Properties of thallium-doped crystals: gap between filled and empty levels and distance to the site's neighbours

For 14 thallium-doped crystals, the gap between filled and empty levels and distance to the site's neighbours were calculated with r2SCAN, using the unnamed plane-wave code, and are collected in the table.

```
crystal      crystal structure                             defect  gap between filled and empty levels (eV)  mean distance to neighbours (Å)
Nb2FePtSn2               I-42d         Tl-doped, cell of 24 atoms                                      0.00                            2.915
CdP2                    Pna2_1         Tl-doped, cell of 24 atoms                                      0.00                            2.751
InCuSe2                  I-42d         Tl-doped, cell of 32 atoms                                      0.00                            2.707
SiSn6O8                  F-43m         Tl-doped, cell of 30 atoms                                      0.00                            2.375
MgZnCd2TeS3                 Pm         Tl-doped, cell of 32 atoms                                      0.06                            2.817
In4CuAg3Te8                P-4         Tl-doped, cell of 32 atoms                                      0.28                            2.895
GaCuSe2                  I-42d         Tl-doped, cell of 32 atoms                                      0.31                            2.661
SiB3                      Imma         Tl-doped, cell of 64 atoms                                      0.31                            2.181
In3AgP2Se2               P-4m2         Tl-doped, cell of 32 atoms                                      0.32                            2.609
ScSiSe3                      –  Tl-doped, sheet, cell of 40 atoms                                      0.61                            2.642
InAg2BSe4                  I-4         Tl-doped, cell of 32 atoms                                      0.70                            2.693
AlAgO2                P6_3/mmc         Tl-doped, cell of 32 atoms                                      1.52                            2.162
Al4C3                     R-3m         Tl-doped, cell of 49 atoms                                      1.84                            2.088
BaIn2O4                 P2_1/m         Tl-doped, cell of 28 atoms                                      2.36                            2.298
```

Where the distance to the site's neighbours is larger, the gap between filled and empty levels is usually smaller. Not all crystals follow this pattern. For Tl-doped InAg2BSe4, the distance to the site's neighbours is 2.693 Å and thus larger than the 2.375 Å of Tl-doped SiSn6O8, while the gap between filled and empty levels of Tl-doped InAg2BSe4 (0.70 eV) is larger than that of Tl-doped SiSn6O8 (0.00 eV). A further exception is given by Tl-doped In4CuAg3Te8 and Tl-doped InCuSe2: the distance to the site's neighbours of Tl-doped In4CuAg3Te8 is larger (2.895 Å against 2.707 Å), yet its gap between filled and empty levels is larger (0.28 eV against 0.00 eV). The distance to the site's neighbours is largest for Tl-doped Nb2FePtSn2 and smallest for Tl-doped Al4C3, with values of 2.915 Å and 2.088 Å respectively. The mean distance to the site's neighbours is 2.278 Å for the 3 crystals that contain oxygen and 2.633 Å for all others. Although the distance to the site's neighbours is almost equal for Tl-doped SiB3 (2.181 Å) and Tl-doped AlAgO2 (2.162 Å), the gap between filled and empty levels differs clearly, at 0.31 eV against 1.52 eV.